## Results for crystals of space group P3m1: maximum zone-centre phonon frequencies without LO shift

Listed below are the maximum zone-centre phonon frequencies without LO shift of 12 crystals of space group P3m1. The numbers come from calculations with MACE-MPA-0 as the method and MACE as the code. The column of mean atomic mass comes from the formula, not from the calculations.

| crystal | max. phonon at Γ, no LO shift (cm⁻¹) | mean atomic mass (u) |
|---|---|---|
| Fe2Co3Ni | 238.7 | 57.9 |
| MgCdSe2 | 250.9 | 73.7 |
| Zr3Al2MoN2 | 446.6 | 56.5 |
| GeSn2C | 492.2 | 80.5 |
| NbVCN | 521.4 | 42.5 |
| HfNb5CN5 | 522.6 | 60.4 |
| LaTiBi2O6 | 600.0 | 70.1 |
| InB5Sb4P2 | 602.7 | 59.8 |
| LaYAl2O6 | 674.9 | 37.8 |
| CdSiCO | 958.9 | 42.1 |
| YGaBN3 | 972.5 | 35.2 |
| Sc3In3B2N8 | 1033.5 | 38.3 |

In most pairs of crystals, the one with the higher mean atomic mass has the lower maximum zone-centre phonon frequency without LO shift. The mean atomic mass of LaTiBi2O6 is higher than that of Zr3Al2MoN2, 70.1 u compared with 56.5 u, and still its maximum zone-centre phonon frequency without LO shift is higher: 600.0 cm⁻¹ for LaTiBi2O6, 446.6 cm⁻¹ for Zr3Al2MoN2. A further exception is GeSn2C: its mean atomic mass of 80.5 u is higher than that of Fe2Co3Ni (57.9 u), yet its maximum zone-centre phonon frequency without LO shift of 492.2 cm⁻¹ is higher than that of Fe2Co3Ni, which is 238.7 cm⁻¹.

Not all of the crystals here are known to be makeable. Some exist only on paper, and the calculations do not settle the question.